## Change in volume per atom and maximum gap near the Fermi level of magnesium-doped crystals

The values of change in volume per atom and maximum gap near the Fermi level in this table are calculated, not measured. They come from PBE runs in GPAW for 18 magnesium-doped crystals.

| crystal | crystal structure | defect | change in volume (%) | max. gap near the Fermi level (eV) |
|---|---|---|---|---|
| NaLi2AgS2 | P-4m2 | Mg-doped, cell of 24 atoms | 2.9 | 1.18 |
| NaLiC2 | Imm2 | Mg-doped, cell of 32 atoms | 1.7 | 2.90 |
| GaAlP2 | P-4m2 | Mg-doped, cell of 32 atoms | 0.9 | 1.58 |
| LiBC | P6_3/mmc | Mg-doped, cell of 54 atoms | 0.4 | 0.82 |
| Al4Ga3As7 | R3m | Mg-doped, cell of 42 atoms | 0.7 | 0.65 |
| CaZn2As2 | P-3m1 | Mg-doped, cell of 30 atoms | 0.9 | 0.41 |
| Li5CuCl6 | P3m1 | Mg-doped, cell of 36 atoms | 2.8 | 1.33 |
| AlInSbAs | R3m | Mg-doped, cell of 28 atoms | -0.8 | 0.25 |
| AlGa2As3 | P3m1 | Mg-doped, cell of 36 atoms | 0.7 | 0.36 |
| In2S3 | R-3c | Mg-doped, cell of 30 atoms | -0.7 | 0.61 |
| AlIn2AsP2 | P3m1 | Mg-doped, cell of 24 atoms | 1.0 | 0.59 |
| GaAlAs2 | R3m | Mg-doped, cell of 32 atoms | 0.9 | 0.61 |
| Si4Ge | Cm | Mg-doped, cell of 30 atoms | 1.9 | 0.37 |
| Ba3SrS4 | Pm-3m | Mg-doped, cell of 32 atoms | 0.5 | 2.32 |
| NaMnAs | P4/nmm | Mg-doped, cell of 24 atoms | 2.1 | 0.39 |
| CdSe | wurtzite | Mg-doped, cell of 36 atoms | -0.5 | 0.65 |
| RbLi2H3 | P-3m1 | Mg-doped, cell of 24 atoms | 0.3 | 2.52 |
| BaNa2Si4 | Ima2 | Mg-doped, cell of 28 atoms | -0.8 | 0.20 |

The mean change in volume per atom is -0.2 % for the 3 crystals that contain indium. It is 1.0 % for the remaining ones. The maximum gap near the Fermi level and the change in volume per atom show no clear relation in this table.